Copper-doped crystals: maximum gap near the Fermi level and substitution energy

The table below lists the maximum gap near the Fermi level and substitution energy of 6 copper-doped crystals, all calculated with PBEsol in VASP 6.6.1.

| crystal | crystal structure | defect | max. gap near the Fermi level (eV) | substitution energy (eV) |
|---|---|---|---|---|
| ZnS | R3m | Cu-doped, cell of 30 atoms | 1.8 | 1.7 |
| Zn2CdSe3 | P3m1 | Cu-doped, cell of 24 atoms | 0.7 | 1.5 |
| ZnCdSiGeO6 | R3 | Cu-doped, cell of 40 atoms | 1.7 | 1.8 |
| Mg2Zn4Se3S3 | P3m1 | Cu-doped, cell of 36 atoms | 1.4 | 1.8 |
| Zn4Cd2SeS5 | P3m1 | Cu-doped, cell of 36 atoms | 0.6 | 0.6 |
| ZnSe | zinc blende | Cu-doped, cell of 32 atoms | 1.1 | 1.5 |

Cu-doped ZnS tops the list for maximum gap near the Fermi level with 1.8 eV, while Cu-doped Zn4Cd2SeS5 comes last with 0.6 eV. Where the maximum gap near the Fermi level is larger, the substitution energy is mostly higher too. Not every pair fits. With a maximum gap near the Fermi level of 1.8 eV, Cu-doped ZnS is ahead of Cu-doped Mg2Zn4Se3S3 at 1.4 eV, but its substitution energy of 1.7 eV is lower than the 1.8 eV of Cu-doped Mg2Zn4Se3S3. Split the table in two. The 3 crystals that contain cadmium average 1.0 eV in maximum gap near the Fermi level, the remainder 1.4 eV.

In these figures, the defects carry no charge, and atoms are exchanged with the pure elements.